## Crystals that contain magnesium: effective electron mass and band gap

The effective electron mass and band gap given here for 10 crystals that contain magnesium are computed values. They come from AM05 calculations carried out with VASP 6.6.1. The geometries used here come from an earlier relaxation with PBE. The column for mean atomic mass needs no calculation. The formula of each crystal determines it.

\begin{tabular}{lrrrr}
\hline
crystal & structure & electron mass (mₑ) & band gap (eV) & mean atomic mass (u) \\
\hline
Ba2MgF6 & P-3m1 & 0.50 & 5.23 & 46 \\
Ba2MgBr6 & P-3m1 & 0.43 & 2.69 & 86 \\
MgZnSi2O6 & R3 & 0.38 & 4.34 & 24 \\
MgZnSiGeO6 & R3 & 0.33 & 3.40 & 29 \\
MgSnO2 & Imma & 0.30 & 1.81 & 44 \\
MgZnGe2O6 & R3 & 0.27 & 2.75 & 33 \\
Mg6SeS5 & P3m1 & 0.25 & 2.70 & 32 \\
Mg3ZnCd2O6 & C2/m & 0.22 & 1.37 & 38 \\
Mg2ZnCd3O6 & C2/m & 0.17 & 0.59 & 46 \\
MgZn3Cd2O6 & C2 & 0.13 & 0.56 & 45 \\
\hline
\end{tabular}

The effective electron mass of Ba2MgF6 is the largest in this set, at 0.50 mₑ. At the other end, MgZn3Cd2O6 has an effective electron mass of 0.13 mₑ. Sorting by effective electron mass roughly sorts the crystals by band gap as well. Where the effective electron mass is larger, the band gap is usually larger. An example against the trend is Ba2MgBr6. Its effective electron mass of 0.43 mₑ exceeds the 0.33 mₑ of MgZnSiGeO6. Its band gap of 2.69 eV is nonetheless smaller than that of MgZnSiGeO6, which is 3.40 eV. 3 crystals in the table contain cadmium. Their mean effective electron mass is 0.17 mₑ. The remaining crystals average 0.35 mₑ. Measured band gaps are usually larger than those obtained with AM05.